I used CP2K 2026.2 with PBE+D3 to calculate the band gaps of 9 crystals of three elements, and the table lists the results. The crystal structures were relaxed beforehand with a different method, PBE. The column of mean atomic masses is derived from the formulas alone.

| crystal | band gap (eV) | mean atomic mass (u) |
|---|---|---|
| GaInSb2 (P3m1) | 0.000 | 107.02 |
| Si2GeSb4 (P2_1/m) | 0.000 | 87.98 |
| GaInAs2 (P1) | 0.000 | 83.60 |
| RbLaO2 (R-3m) | 3.374 | 64.09 |
| CuAgS2 (P2_1/c) | 0.000 | 58.88 |
| CdSnO3 (Pnma) | 0.631 | 55.82 |
| Sr3PbF8 (Cmmm) | 5.135 | 51.84 |
| Al4GaP5 (R3m) | 1.591 | 33.25 |
| SiGeO4 (C222_1) | 4.237 | 27.45 |

The table shows a general trend of lower mean atomic masses in crystals with larger band gaps. Compared with CdSnO3, RbLaO2 has a larger band gap, 3.374 eV against 0.631 eV. Its mean atomic mass, however, is higher: 64.09 u for RbLaO2 and 55.82 u for CdSnO3.

With PBE+D3, calculated band gaps tend to be smaller than the measured values.